Calculations with LDA in VASP gave the shear modulus and volume per atom of the 9 crystals that contain barium listed here.

```
crystal            structure  shear modulus (GPa)  volume per atom (Å³)
BaVO3       cubic perovskite                130.4                 11.55
Ba2TaFeO6             P4/mmm                 96.9                 12.69
BaHf2PbO6             P4/mmm                103.2                 13.80
Ba3ZrHf2O9            P4/mmm                110.6                 14.07
BaZrO3      cubic perovskite                104.1                 14.41
BaCaCl2F2               P4mm                 26.5                 18.72
BaClF                 P4/nmm                 22.3                 21.92
BaLiTeF               P4/nmm                 24.3                 22.86
Ba4I5Cl3                  Pm                 12.6                 34.77
```

- Ba4I5Cl3 showed the largest volume per atom in the table (34.77 Å³), while the smallest volume per atom, 11.55 Å³, was found for BaVO3.
- A larger volume per atom mostly went together with a lower shear modulus.
- Not every crystal followed this tendency. Ba3ZrHf2O9, with a volume per atom of 14.07 Å³, had a larger volume per atom than Ba2TaFeO6 (12.69 Å³), yet its shear modulus of 110.6 GPa was higher than the 96.9 GPa of Ba2TaFeO6.
- The 5 crystals that contain oxygen had a mean volume per atom of 13.30 Å³, the others a mean of 24.57 Å³.